A table of crystals that contain mercury with formation energy, maximum zone-centre phonon frequency without LO shift and volume per atom

Here are 21 crystals that contain mercury. We calculated their formation energy, maximum zone-centre phonon frequency without LO shift and volume per atom with SevenNet-0, using SevenNet.

\begin{tabular}{lrrrr}
\hline
crystal & structure & formation energy (eV/atom) & max. phonon at Γ, no LO shift (cm⁻¹) & volume per atom (Å³) \\
\hline
HgPb2Te2Se & P3m1 & -0.316 & 132.71 & 41.366 \\
HgSbTe2 & P-6m2 & -0.059 & 85.57 & 37.921 \\
HgZnTe2 & P3m1 & -0.325 & 142.83 & 33.002 \\
Hg4TeSe3 & P3m1 & -0.199 & 154.81 & 32.374 \\
Hg2IF & I4mm & -0.736 & 373.88 & 31.534 \\
Li2HgSiTe4 & I-42m & -0.461 & 332.19 & 30.953 \\
Hg2SeS & P3m1 & -0.164 & 222.37 & 28.947 \\
MgHgBi & half-Heusler & -0.061 & 113.42 & 28.849 \\
Hg2AsBr & P3m1 & -0.094 & 127.56 & 28.693 \\
Cd7HgS8 & Cm & -0.574 & 276.16 & 26.394 \\
AgHg2N & P4/mmm & 0.880 & 489.61 & 25.292 \\
MgHgS2 & R-3m & -0.730 & 384.74 & 24.828 \\
ZnHg2S3 & P3m1 & -0.324 & 288.76 & 24.689 \\
CaHgAs & P6\_3/mmc & -0.557 & 133.61 & 24.599 \\
Mg3HgS4 & P3m1 & -1.079 & 341.46 & 24.080 \\
Be3HgS4 & Cm & -0.690 & 534.14 & 17.422 \\
LiHg5O3F5 & R3m & -1.098 & 458.24 & 16.157 \\
MgHgNF & P3m1 & -0.720 & 544.85 & 15.885 \\
TiHgN2 & P3m1 & -0.324 & 887.05 & 14.891 \\
ZnHgF4 & I4\_1/amd & -1.728 & 397.93 & 12.667 \\
Mg5HgO6 & C2/m & -2.246 & 583.18 & 10.626 \\
\hline
\end{tabular}

The maximum zone-centre phonon frequency without LO shift runs from 85.57 cm⁻¹ for HgSbTe2 up to 887.05 cm⁻¹ for TiHgN2. Put the maximum zone-centre phonon frequency without LO shift next to the volume per atom. Mostly, when one goes up, the other goes down. The trend isn't perfect. Compare Hg2IF with CaHgAs. Maximum zone-centre phonon frequency without LO shift: 373.88 cm⁻¹ and 133.61 cm⁻¹. Volume per atom: 31.534 Å³ and 24.599 Å³. So Hg2IF has the higher maximum zone-centre phonon frequency without LO shift, but its volume per atom is larger. Put HgZnTe2 and MgHgBi side by side as well. Maximum zone-centre phonon frequency without LO shift: 142.83 cm⁻¹ for HgZnTe2, 113.42 cm⁻¹ for MgHgBi. So HgZnTe2 is the one with the higher maximum zone-centre phonon frequency without LO shift. Volume per atom: 33.002 Å³ for HgZnTe2, 28.849 Å³ for MgHgBi. Here the volume per atom of HgZnTe2 is the larger one. Compare HgPb2Te2Se and CaHgAs. The maximum zone-centre phonon frequency without LO shift is almost the same, 132.71 cm⁻¹ and 133.61 cm⁻¹. The volume per atom isn't: 41.366 Å³ against 24.599 Å³.